## Table of phonon-limited resistivity at 300 K and longitudinal speed of sound for crystals that contain molybdenum

Here are calculated phonon-limited resistivity at 300 K and longitudinal speed of sound for 17 crystals that contain molybdenum. The calculations were done with PBEsol in the unnamed code.

| crystal | structure | resistivity from phonons at 300 K (μΩ cm) | longitudinal speed of sound (km/s) |
|---|---|---|---|
| W2MoSi6 | Fmmm | 12.4 | 7.5 |
| Mo2SiP | P-6m2 | 16.9 | 7.4 |
| Mo2AlC | P-6m2 | 25.5 | 7.3 |
| AlMo3 | Immm | 27.2 | 6.5 |
| NiMo3 | Pm-3n | 49.6 | 6.5 |
| TaWMoP3 | R3 | 14.7 | 6.3 |
| VMo | CsCl type | 5.1 | 6.3 |
| NbMo2 | P4/mmm | 4.6 | 6.2 |
| RuMoGe | P-6m2 | 13.6 | 6.1 |
| NiMo3 | Cu3Au type | 11.4 | 6.1 |
| Ti2GaMo | P4/mmm | 24.4 | 5.8 |
| TaMo2 | P4/mmm | 4.6 | 5.6 |
| TaWMoAs3 | R3 | 19.8 | 5.5 |
| TaWMoAs3 | P3m1 | 23.5 | 5.5 |
| TaMo | Cmmm | 5.6 | 5.0 |
| TiTaMo | P3m1 | 26.4 | 5.0 |
| Ta5Mo3 | P4/mmm | 9.1 | 4.7 |

Knowing the longitudinal speed of sound of a crystal here tells you little about its phonon-limited resistivity at 300 K.